## Effective hole mass, volume per atom and minimum direct gap of crystals that contain sulfur

Calculated effective hole mass, volume per atom and minimum direct gap for 6 crystals that contain sulfur (r2SCAN+D3(BJ), VASP 6.6.1). Unlike the other columns, the mean atomic mass follows from the formula alone.

| crystal | structure | hole mass (mₑ) | volume per atom (Å³) | minimum direct gap (eV) | mean atomic mass (u) |
|---|---|---|---|---|---|
| Bi4Te3S3 | R3m | 1.6 | 30.2 | 0.55 | 131 |
| Zr3Se4S2 | P-3m1 | 0.3 | 24.6 | 1.01 | 73 |
| AlSnPS | P3m1 | 0.4 | 24.3 | 1.33 | 52 |
| ZrHf2SeS5 | P3m1 | 0.3 | 22.8 | 1.39 | 76 |
| HfSnSe2S2 | P-3m1 | 0.3 | 23.9 | 1.45 | 87 |
| SbSBr | Pnma | 0.7 | 26.8 | 2.12 | 78 |

For the 3 entries that contain selenium, the mean effective hole mass comes to 0.3 mₑ, against 0.9 mₑ for the others. In crystals whose effective hole mass is larger, the volume per atom is mostly larger. Against the trend, AlSnPS has a volume per atom of 24.3 Å³, smaller than the 24.6 Å³ of Zr3Se4S2, even though its effective hole mass of 0.4 mₑ is larger than the 0.3 mₑ of Zr3Se4S2.